**Table of ionisation energy, minimum direct gap and electron affinity, films with (110) faces that contain germanium**

Listed here are 7 films with (110) faces that contain germanium together with their ionisation energy, minimum direct gap and electron affinity, each calculated with r2SCAN in VASP.

| crystal | crystal structure | film | ionisation energy (eV) | minimum direct gap (eV) | electron affinity (eV) |
|---|---|---|---|---|---|
| SiGeO4(110) | C222_1 | 15.0 Å | 8.621 | 5.0 | 3.6 |
| SiGe(110) | Imm2 | 3.4 Å, H-capped | 5.067 | 2.7 | 3.0 |
| GeO2(110) | rutile | 9.4 Å | 8.018 | 2.0 | 6.0 |
| Si3Ge(110) | Cmcm | 6.3 Å, H-capped | 4.976 | 1.7 | 3.4 |
| ZrGeTe4(110) | Cmc2_1 | 7.7 Å | 4.867 | 0.6 | 4.3 |
| HfNiGe(110) | half-Heusler | 12.3 Å | 4.164 | 0.4 | 4.0 |
| Ge(110) | Ia-3 | 9.8 Å, H-capped | 4.402 | 0.2 | 4.2 |

There is a general tendency for the minimum direct gap to be larger in crystals whose ionisation energy is higher. GeO2(110) and SiGe(110) run against this tendency. GeO2(110) has the higher ionisation energy of the two (8.018 eV against 5.067 eV), yet its minimum direct gap is smaller (2.0 eV against 2.7 eV). The highest ionisation energy in the table belongs to SiGeO4(110), at 8.621 eV. The lowest belongs to HfNiGe(110), at 4.164 eV.